### Computed distance to the site's neighbours and change in volume per atom of point defects in crystals that contain gallium

Using tblite with GFN1-xTB, the distance to the site's neighbours and change in volume per atom were calculated for 16 point defects in crystals that contain gallium, and the table below presents them side by side.

\begin{tabular}{lrrrr}
\hline
crystal & crystal structure & defect & mean distance to neighbours (Å) & change in volume (\%) \\
\hline
Ga2InP3 & Cm & 25\% Mg, −3.6\% biaxial strain in the (11-20) plane & 2.404 & -0.50 \\
Ga5InAs6 & P3m1 & Zn-doped, cell of 48 atoms & 2.506 & -0.11 \\
GaP & I-4m2 & As-doped, +2.4\% biaxial strain in the (001) plane, cell of 32 atoms & 2.486 & 0.20 \\
Al5GaAs6 & P3m1 & In-doped, cell of 48 atoms & 2.634 & 0.28 \\
Ga2InAs3 & Imm2 & Si-doped, cell of 30 atoms & 2.493 & 0.55 \\
AlGa3O6 & R3 & Si-doped, cell of 40 atoms & 1.863 & 0.80 \\
AlGaInP3 & C2 & Sn-doped, cell of 36 atoms & 2.574 & 0.81 \\
AlGa3AsP3 & Amm2 & In-doped, cell of 32 atoms & 2.628 & 0.87 \\
Ga3AlAs4 & P-42m & Ge-doped, −1.2\% biaxial strain in the (001) plane, cell of 32 atoms & 2.578 & 0.91 \\
GaAlAs2 & P3m1 & Hg-doped, cell of 36 atoms & 2.697 & 1.13 \\
GaInAsP & P3m1 & 25\% Si & 2.538 & 1.20 \\
Al2GaP3 & Cm & In-doped, cell of 24 atoms & 2.621 & 1.63 \\
Ga5InP6 & P3m1 & 20\% Zn & 2.539 & 1.75 \\
Al5GaAs3P3 & P3m1 & Pb-doped, cell of 48 atoms & 2.732 & 2.46 \\
Ga5As2P3 & R3m & Pb-doped, cell of 30 atoms & 2.773 & 2.54 \\
Al2Ga3As5 & R3m & 20\% Sn & 2.676 & 4.78 \\
\hline
\end{tabular}

A general trend links the two properties, in that a larger distance to the site's neighbours usually comes with a larger change in volume per atom. In-doped Al5GaAs6 and GaInAsP with 25% Si run against this tendency. In-doped Al5GaAs6 has the larger distance to the site's neighbours (2.634 Å against 2.538 Å), while its change in volume per atom of 0.28 % is smaller than the 1.20 % of GaInAsP with 25% Si.

Pb-doped Ga5As2P3 stands out with a distance to the site's neighbours of 2.773 Å, the largest in the table, while the distance to the site's neighbours of Si-doped AlGa3O6, at 1.863 Å, is the smallest. Averaged over the 10 crystals that contain arsenic, the distance to the site's neighbours comes to 2.626 Å. The remaining crystals give a mean of 2.414 Å. Hg-doped GaAlAs2 and Al2Ga3As5 with 20% Sn have nearly the same distance to the site's neighbours, 2.697 Å and 2.676 Å, yet their change in volume per atom differs clearly, at 1.13 % and 4.78 % respectively.